**Computed change in volume per atom, distance to the site's neighbours and substitution energy across point defects in crystals that contain zirconium**

Calculations with MACE 0.3.16 at the MACE-MPA-0 level have now been completed for 8 point defects in crystals that contain zirconium, and the table gives their change in volume per atom, distance to the site's neighbours and substitution energy.

| crystal | crystal structure | defect | change in volume (%) | mean distance to neighbours (Å) | substitution energy (eV) |
|---|---|---|---|---|---|
| Zr6CN5 | P2/m | P-doped, cell of 24 atoms | 3.4 | 2.4606 | 2.31 |
| Zr2InN | P6_3/mmc | Mo-doped, cell of 32 atoms | -0.9 | 2.1842 | 1.88 |
| ZrSnSe2S2 | Cc | Sb-doped, cell of 24 atoms | 0.8 | 2.7217 | 0.49 |
| ZrTiN | Pmn2_1 | C-doped, cell of 24 atoms | 0.1 | 2.2150 | 1.72 |
| ZrWN2 | P-6m2 | Mo-doped, cell of 32 atoms | 1.2 | 2.4798 | -1.12 |
| Zr4Al2CN | P-3m1 | B-doped, cell of 32 atoms | 0.8 | 2.3356 | 0.98 |
| ZrHfTi2N4 | P2/m | Na-doped, cell of 32 atoms | -0.5 | 2.2951 | 2.26 |
| ZrHf3O8 | P1 | N-doped, cell of 24 atoms | 0.6 | 2.1033 | 5.06 |

At 5.06 eV, the substitution energy of N-doped ZrHf3O8 is the highest in the set, while Mo-doped ZrWN2 comes lowest with -1.12 eV. In general, the substitution energy is lower where the distance to the site's neighbours is larger, with some exceptions.

Against this trend, P-doped Zr6CN5 has a larger distance to the site's neighbours than C-doped ZrTiN (2.4606 Å and 2.2150 Å), but its substitution energy of 2.31 eV is higher than the 1.72 eV of C-doped ZrTiN. Close in distance to the site's neighbours, at 2.4606 Å and 2.4798 Å, P-doped Zr6CN5 and Mo-doped ZrWN2 still lie well apart in substitution energy, with 2.31 eV and -1.12 eV. The defects are neutral, and their energies are for atoms exchanged with the pure elements.